Here we list volume per atom, minimum direct gap and effective electron mass for 19 crystals that contain cadmium. The calculations used r2SCAN and were run in VASP 6.6.1.

| crystal | structure | volume per atom (Å³) | minimum direct gap (eV) | electron mass (mₑ) |
|---|---|---|---|---|
| Zn2CdTeSe2 | P3m1 | 26.595 | 0.299 | 0.086 |
| MgIn4CdSe8 | F-43m | 26.398 | 1.109 | 0.094 |
| Zn3CdTe2Se2 | Pm | 26.947 | 1.122 | 0.108 |
| Cd3Se2S | Cmc2_1 | 27.726 | 1.256 | 0.114 |
| AlCdAgTe3 | Cm | 32.225 | 0.908 | 0.125 |
| Cd5HgS6 | P3m1 | 25.590 | 1.047 | 0.130 |
| Zn3Cd3SeS5 | P3m1 | 22.959 | 1.682 | 0.165 |
| Mg3Cd3Te5Se | P3m1 | 33.346 | 1.201 | 0.173 |
| Zn3CdO4 | R-3m | 10.586 | 0.889 | 0.187 |
| MgZnCd2S4 | Cm | 23.186 | 2.161 | 0.199 |
| NaCdSb | P4/nmm | 27.497 | 0.440 | 0.203 |
| CdS | rock salt | 20.386 | 2.313 | 0.228 |
| Mg3Zn4CdO8 | Pm | 12.334 | 1.942 | 0.270 |
| RbCdCl3 | P6_3mc | 29.017 | 4.207 | 0.428 |
| InCdS2Br | C2/m | 24.439 | 1.888 | 0.480 |
| BaCdF4 | R-3m | 16.467 | 5.019 | 0.534 |
| Sc2CdO4 | I-4 | 17.058 | 3.502 | 0.597 |
| RbCdI3 | P6_3mc | 42.771 | 2.362 | 0.796 |
| Sc2CdS4 | I-4 | 26.906 | 3.083 | 1.255 |

In this table, the effective electron mass says little about the volume per atom. RbCdI3 has the largest volume per atom in the table, 42.771 Å³. Zn3CdO4 has the smallest volume per atom, 10.586 Å³.

Not all of these crystals may be possible to make. Calculations of this kind do not show this. Some exist only on paper.